Crystals that contain cadmium: formation energy, volume per atom, minimum optical phonon frequency and maximum zone-centre phonon frequency without LO shift

Listed here are 16 crystals that contain cadmium with their formation energy, volume per atom, minimum optical phonon frequency and maximum zone-centre phonon frequency without LO shift, each obtained from a PET-MAD-S 1.6 calculation in UPET 0.3.1.

| crystal | structure | formation energy (eV/atom) | volume per atom (Å³) | min. optical phonon at Γ (cm⁻¹) | max. phonon at Γ, no LO shift (cm⁻¹) |
|---|---|---|---|---|---|
| BaCd2TeC | P3m1 | -0.10 | 25.963 | 65.20 | 430 |
| KYCdN2 | P-4m2 | -0.49 | 22.605 | 59.75 | 412 |
| Li2CdSiSe4 | I-4 | -0.97 | 24.255 | 60.26 | 404 |
| Mg2Cd2HgS5 | R3m | -1.04 | 24.456 | 23.89 | 378 |
| CdPbF4 | P4/mmm | -2.53 | 15.019 | 82.50 | 362 |
| Ba3CdF8 | Pm-3m | -3.74 | 17.954 | -77.13 | 340 |
| Zn2Cd2HgS5 | R3m | -0.75 | 23.106 | 20.98 | 336 |
| CdCu3S4 | P3m1 | -0.36 | 18.982 | 35.73 | 331 |
| CdCu4S5 | R3m | -0.34 | 18.634 | 31.69 | 330 |
| MgCdSe2 | P6_3mc | -1.12 | 27.549 | 31.93 | 323 |
| LiCdPdSn | F-43m | -0.47 | 17.491 | 119.50 | 310 |
| Mg2ZnCdSe4 | Cm | -1.14 | 25.946 | 47.45 | 306 |
| ZnCd3Se4 | Cmmm | -0.62 | 22.276 | -66.89 | 233 |
| MgCdSn3Se5 | Cm | -0.65 | 25.405 | 26.59 | 210 |
| SrCd4Ir | Pmma | -0.20 | 23.749 | 31.48 | 197 |
| CdPbI4 | P4/mmm | -0.63 | 38.584 | -66.96 | 107 |

Across these crystals, volume per atom does not follow maximum zone-centre phonon frequency without LO shift in any obvious way. Ranked by volume per atom, CdPbI4 stands at the top with 38.584 Å³ and CdPbF4 at the bottom with 15.019 Å³. For the phonon frequencies listed here, any negative value denotes an imaginary frequency. Such a value means the structure, as set up, is not stable. These calculations leave open whether all the crystals can be made, and some are known only on paper.